Calculated change in volume per atom, distance to the site's neighbours and maximum gap near the Fermi level for zinc-doped crystals

The numbers below are calculated, not measured: change in volume per atom, distance to the site's neighbours and maximum gap near the Fermi level for 10 zinc-doped crystals, obtained with r2SCAN in VASP.

<table>
<tr><th>crystal</th><th>crystal structure</th><th>defect</th><th>change in volume (%)</th><th>mean distance to neighbours (Å)</th><th>max. gap near the Fermi level (eV)</th></tr>
<tr><td>GaIn5As4P2</td><td>Cm</td><td>Zn-doped, cell of 24 atoms</td><td>-2.26</td><td>2.43</td><td>0.367</td></tr>
<tr><td>CdHgS2</td><td>P-4m2</td><td>Zn-doped, cell of 32 atoms</td><td>-1.72</td><td>2.36</td><td>0.642</td></tr>
<tr><td>In2AsP</td><td>P3m1</td><td>Zn-doped, cell of 36 atoms</td><td>-1.47</td><td>2.44</td><td>0.609</td></tr>
<tr><td>GaIn3P4</td><td>P-43m</td><td>Zn-doped, cell of 32 atoms</td><td>-0.18</td><td>2.39</td><td>1.273</td></tr>
<tr><td>Ag2CO3</td><td>P2_1/m</td><td>Zn-doped, cell of 36 atoms</td><td>0.03</td><td>2.02</td><td>0.659</td></tr>
<tr><td>Al3B5N8</td><td>Cm</td><td>Zn-doped, cell of 32 atoms</td><td>0.24</td><td>1.90</td><td>3.439</td></tr>
<tr><td>MgSiO3</td><td>C2/c</td><td>Zn-doped, cell of 40 atoms</td><td>0.44</td><td>2.11</td><td>5.264</td></tr>
<tr><td>Al4C3</td><td>R-3m</td><td>Zn-doped, cell of 28 atoms</td><td>0.71</td><td>2.08</td><td>1.369</td></tr>
<tr><td>LiGaSe2</td><td>I-42d</td><td>Zn-doped, cell of 32 atoms</td><td>1.04</td><td>2.48</td><td>2.231</td></tr>
<tr><td>AlGaB4N6</td><td>Pm</td><td>Zn-doped, cell of 24 atoms</td><td>5.98</td><td>1.90</td><td>2.937</td></tr>
</table>

In this set, Zn-doped MgSiO3 has the largest maximum gap near the Fermi level, 5.264 eV, and Zn-doped GaIn5As4P2 the smallest, 0.367 eV. Looking down the columns, crystals with a larger change in volume per atom usually also show a larger maximum gap near the Fermi level. Zn-doped Al4C3 and Zn-doped Al3B5N8 go against the trend. The change in volume per atom is larger for Zn-doped Al4C3 (0.71 % versus 0.24 %), but the maximum gap near the Fermi level of Zn-doped Al4C3 (1.369 eV) is smaller than that of Zn-doped Al3B5N8 (3.439 eV). The mean maximum gap near the Fermi level is 0.750 eV for the 3 crystals that contain indium and 2.363 eV for all the others.